## Table of density, static permittivity and electronic permittivity for crystals that contain magnesium

Calculated values of density, static permittivity and electronic permittivity are given below for 13 crystals that contain magnesium. All were obtained with PBEsol in the unnamed code.

```json
[
  {"crystal": "La2MgGeO6 (R-3)", "density (g/cm³)": 6.72, "static relative permittivity": 27.70, "electronic relative permittivity": 4.8},
  {"crystal": "MgGeN2 (R-3m)", "density (g/cm³)": 5.48, "static relative permittivity": 22.07, "electronic relative permittivity": 6.3},
  {"crystal": "Lu2MgHfO6 (R3)", "density (g/cm³)": 8.74, "static relative permittivity": 15.01, "electronic relative permittivity": 4.2},
  {"crystal": "CaMg2S3 (P-3m1)", "density (g/cm³)": 2.70, "static relative permittivity": 14.09, "electronic relative permittivity": 5.5},
  {"crystal": "MgGa2Se4 (I-4)", "density (g/cm³)": 4.56, "static relative permittivity": 9.78, "electronic relative permittivity": 6.9},
  {"crystal": "MgAlGaSe4 (I-4)", "density (g/cm³)": 4.14, "static relative permittivity": 8.96, "electronic relative permittivity": 6.2},
  {"crystal": "MgZnSe2 (R3m)", "density (g/cm³)": 4.25, "static relative permittivity": 8.86, "electronic relative permittivity": 6.0},
  {"crystal": "MgCd2S3 (Cmc2_1)", "density (g/cm³)": 3.99, "static relative permittivity": 8.40, "electronic relative permittivity": 5.4},
  {"crystal": "MgCl2 (rutile)", "density (g/cm³)": 2.44, "static relative permittivity": 7.89, "electronic relative permittivity": 3.1},
  {"crystal": "Mg2SeS (I-42d)", "density (g/cm³)": 2.73, "static relative permittivity": 7.02, "electronic relative permittivity": 4.5},
  {"crystal": "MgS (wurtzite)", "density (g/cm³)": 2.08, "static relative permittivity": 6.78, "electronic relative permittivity": 4.1},
  {"crystal": "Ca2MgS3 (Cc)", "density (g/cm³)": 2.03, "static relative permittivity": 6.61, "electronic relative permittivity": 3.9},
  {"crystal": "MgF2 (rutile)", "density (g/cm³)": 3.14, "static relative permittivity": 5.43, "electronic relative permittivity": 2.0}
]
```

Of the crystals listed, Lu2MgHfO6 has the highest density, at 8.74 g/cm³, and Ca2MgS3 the lowest, at 2.03 g/cm³. A general tendency is seen: as the density becomes higher, the static permittivity mostly becomes higher too. The tendency does not hold for MgZnSe2 compared with CaMg2S3. With density values of 4.25 g/cm³ and 2.70 g/cm³, their static permittivities are 8.86 and 14.09, so the static permittivity of MgZnSe2 is lower.